Below are the elastic constant C13, volume per atom, elastic constant C44 and elastic constant C12 for 14 crystals of space group P3m1 that contain arsenic. I obtained every value from PET-MAD-S 1.6 calculations run in UPET.

```
crystal	C13 (GPa)	volume per atom (Å³)	C44 (GPa)	C12 (GPa)
Cd2AsCl	18	29.372	6.80	41.5
Al3Ga3Sb5As	24	28.091	25.56	36.5
Ga5InAs2N4	26	15.541	1.13	88.0
AlInSbAs	27	28.916	19.37	40.0
Al2BiAs	27	27.407	25.28	37.3
Al3Ga4InAs8	28	23.541	30.64	43.2
Al2GaSbAs2	30	25.004	32.04	36.2
Al4Sb2AsP	30	25.481	28.71	41.2
GaIn2As2P	33	25.647	27.67	40.3
In4AsP3	35	26.369	23.80	47.8
In6SbAs3N2	43	24.609	22.95	49.7
Ga6SbAs3N2	43	19.659	35.86	64.8
Al6SbAs3N2	52	19.186	38.00	71.2
In2BAs2N	61	18.847	24.45	45.7
```

Broadly, a crystal with a larger volume per atom has a lower elastic constant C12 in these results. The trend does not hold for Cd2AsCl and Al2GaSbAs2. Although the volume per atom of Cd2AsCl is larger (29.372 Å³ compared with 25.004 Å³), its elastic constant C12 of 41.5 GPa is higher than the 36.2 GPa of Al2GaSbAs2. Al6SbAs3N2 and In2BAs2N have nearly the same volume per atom (19.186 Å³ and 18.847 Å³), yet their elastic constant C12 differs clearly, at 71.2 GPa against 45.7 GPa. Whether all of these crystals can actually be made is not shown by calculations like these, and some of them exist only on paper.